# Films that contain oxygen, calculated mean nearest-neighbour distance and surface energy

The table below lists the mean nearest-neighbour distance and surface energy of 10 films that contain oxygen, calculated with SevenNet-l3i5 in SevenNet.

| crystal | crystal structure | film | mean nearest-neighbour distance (Å) | surface energy (J/m²) |
|---|---|---|---|---|
| CaPbO2(100) | Pmma | 9.8 Å | 2.3018 | 0.3 |
| Lu2O3(0001) | P-3m1 | 11.3 Å | 2.2249 | 0.8 |
| MgTi2O5(001) | Cmcm | 5.0 Å | 1.8255 | 1.1 |
| SiGeN2O(010) | Cc | 5.6 Å | 1.6768 | 1.8 |
| Al2O3(11-20) | R-3 | 4.8 Å | 1.7533 | 1.3 |
| Ti2O3(0001) | R-3c | 4.6 Å | 1.9202 | 1.1 |
| Si2N2O(010) | Cmc2_1 | 8.2 Å | 1.6522 | 2.1 |
| HfCdO3(001) | C2/m | 21.2 Å | 2.0701 | 0.9 |
| LiGaO2(001) | P4_12_12 | 6.4 Å | 1.8383 | 1.3 |
| Mg4ZnO5(001) | Immm | 7.5 Å | 2.0556 | 2.1 |

Crystals with a larger mean nearest-neighbour distance generally had a lower surface energy. Against the tendency, Mg4ZnO5(001) shows a larger mean nearest-neighbour distance than MgTi2O5(001) (2.0556 Å vs. 1.8255 Å), while its surface energy is higher (2.1 J/m² vs. 1.1 J/m²).